Table of maximum gap near the Fermi level and maximum atomic spin moment for point defects in crystals that contain antimony

For 15 point defects in crystals that contain antimony, we calculated the maximum gap near the Fermi level and maximum atomic spin moment with HSEsol, using VASP. The results are collected in the table. The crystal structures were relaxed beforehand with PBEsol, a different method from the one used for these calculations.

| crystal | crystal structure | defect | max. gap near the Fermi level (eV) | max. spin moment of an atom (μB) |
|---|---|---|---|---|
| BiSbSe3 | – | As-doped, sheet, cell of 35 atoms | 0.8 | 0.10 |
| Sb4Te2SeS3 | – | Sn-doped, sheet, cell of 40 atoms | 0.4 | 0.18 |
| Li3Sb | Fm-3m | Sb vacancy, cell of 31 atoms | 0.4 | 0.01 |
| Al4Sb3P | P-43m | Sb interstitial, cell of 33 atoms | 0.7 | 0.12 |
| Al2SbAs | P-4m2 | 5% Hg | 0.8 | 0.11 |
| Ba2LaSbO6 | R-3 | Mg-doped, cell of 40 atoms | 4.8 | 0.07 |
| Al5Sb2P3 | I-4m2 | 4% Zn | 1.2 | 0.04 |
| InAlSb2 | R3m | Sb vacancy (next to 1 Al and 3 In), cell of 27 atoms | 0.6 | 0.07 |
| Rb3Au3Sb2 | R-3m | Pt-doped, cell of 32 atoms | 0.5 | 0.27 |
| Al3Tl3SbAs2P3 | P31m | Tl vacancy (next to 3 P and 1 Sb), cell of 35 atoms | 0.3 | 0.32 |
| Sb2Te2Se | – | Sb vacancy, sheet, cell of 34 atoms | 0.9 | 0.20 |
| BiSbTe3 | – | Mn-doped, sheet, cell of 20 atoms | 0.9 | 4.20 |
| GaAlSb2 | R3m | Sb vacancy (next to 3 Al and 1 Ga), cell of 27 atoms | 0.6 | 0.15 |
| Mg3Sb2 | C2/m | Mg vacancy (6-fold site), −2% biaxial strain in the (10-10) plane, cell of 29 atoms | 0.4 | 0.00 |
| Sb2S2IBr | – | 16.7% Se, sheet | 1.9 | 0.35 |

Of all crystals in the table, Mn-doped BiSbTe3 has the largest maximum atomic spin moment (4.20 μB), and the Mg vacancy in Mg3Sb2 has the smallest maximum atomic spin moment (0.00 μB). The maximum atomic spin moment and the maximum gap near the Fermi level vary here without any evident relation to each other. The 3 crystals that contain tellurium have a mean maximum atomic spin moment of 1.53 μB, the others one of 0.13 μB.